The 7 crystals of space group Pm in the following table are characterised by their density of states near the Fermi level, volume per atom and lattice parameter c, each value being the result of a calculation with LDA in the unnamed plane-wave code. LDA usually gives volumes slightly smaller than measured ones, and therefore densities that are slightly too high. Calculations of this kind do not show whether all of these crystals can actually be made, and some of them exist only on paper.

| crystal | DOS within 0.2 eV of the Fermi level (states/eV per atom) | volume per atom (Å³) | c (Å) |
|---|---|---|---|
| Ti3IrSi4 | 0.551 | 13.8 | 6.09 |
| FeCoNi2B4 | 0.393 | 7.5 | 5.23 |
| Ni4AgAuSn4 | 0.357 | 16.1 | 7.31 |
| FeCoPd2B4 | 0.300 | 8.7 | 5.79 |
| Ni4Si3Ge | 0.266 | 11.8 | 5.52 |
| FeCoPt2B4 | 0.232 | 9.1 | 6.30 |
| PdIrSiGe | 0.192 | 14.7 | 6.08 |

Among these crystals the density of states near the Fermi level is highest for Ti3IrSi4, at 0.551 states/eV per atom, and lowest for PdIrSiGe, at 0.192 states/eV per atom. In this table the volume per atom does not follow the density of states near the Fermi level in any evident manner. Where a single element is replaced by the next one down its group, the density of states near the Fermi level falls each time, as the series FeCoNi2B4 0.393 states/eV per atom, FeCoPd2B4 0.300 states/eV per atom, FeCoPt2B4 0.232 states/eV per atom shows.